Net spin moment per atom, work function and density of states near the Fermi level across films with (110) faces

For 9 films with (110) faces, r2SCAN calculations in VASP yield the net spin moment per atom, work function and density of states near the Fermi level shown in the table. Before these runs, PBE relaxes each crystal structure.

\begin{tabular}{lrrrrr}
\hline
crystal & crystal structure & film & net moment per atom (μB) & work function (eV) & DOS within 0.2 eV of the Fermi level (states/eV per atom) \\
\hline
CrAu4(110) & I4/m & 13.9 Å & 0.842 & 4.92 & 0.4 \\
FeCo(110) & CsCl type & 8.0 Å & 2.354 & 4.86 & 0.5 \\
MnNi(110) & CsCl type & 4.1 Å & 2.357 & 4.33 & 0.5 \\
MnCoPd2(110) & Pmmm & 4.4 Å & 1.768 & 4.73 & 0.5 \\
AlCoCu(110) & half-Heusler & 3.9 Å & 0.448 & 4.24 & 0.6 \\
Fe2NiRu(110) & P4/mmm & 6.3 Å & 2.150 & 4.78 & 0.6 \\
CoNiCu(110) & I4mm & 3.5 Å & 0.906 & 4.75 & 0.8 \\
Fe3Ni2(110) & I4/mmm & 3.5 Å & 2.136 & 4.46 & 0.9 \\
Co2NiIr(110) & Pmmm & 8.4 Å & 1.409 & 5.08 & 1.1 \\
\hline
\end{tabular}

The work function ranges from 4.24 eV for AlCoCu(110) up to 5.08 eV for Co2NiIr(110). Across the table, the work function and the net spin moment per atom vary without a clear connection.